For 8 films that contain phosphorus I calculated minimum direct gap, electron affinity and mean nearest-neighbour distance with LDA. The runs were done in Quantum ESPRESSO, and the results are in the table.

| crystal | crystal structure | film | minimum direct gap (eV) | electron affinity (eV) | mean nearest-neighbour distance (Å) |
|---|---|---|---|---|---|
| Al4As3P(10-10) | – | 14 Å, P at the surface | 1.63 | 4.144 | 2.38 |
| Al3In2As3P2(11-20) | R3m | 8.1 Å | 1.42 | 4.368 | 2.42 |
| Ga3AsP2(100) | I-4m2 | 7.7 Å | 1.41 | 4.394 | 2.33 |
| InP(110) | zinc blende | 10.3 Å | 1.05 | 4.414 | 2.50 |
| Al2Ga3As2P3(11-20) | R3m | 7.8 Å | 1.40 | 4.465 | 2.34 |
| Al2Ga3P5(010) | Cm | 7.7 Å | 1.41 | 4.529 | 2.31 |
| RuP4(001) | P-1 | 18.5 Å | 0.40 | 4.948 | 2.20 |
| BP(110) | – | 8 Å, P at the surface | 1.00 | 5.444 | 1.90 |

Minimum direct gap ranges from 0.40 eV for RuP4(001) to 1.63 eV for Al4As3P(10-10). Crystals with a larger minimum direct gap tend to have a smaller electron affinity, though not without exceptions. Al2Ga3P5(010) and InP(110) do not fit the tendency. The minimum direct gap of Al2Ga3P5(010) is larger (1.41 eV against 1.05 eV), while its electron affinity is larger (4.529 eV against 4.414 eV).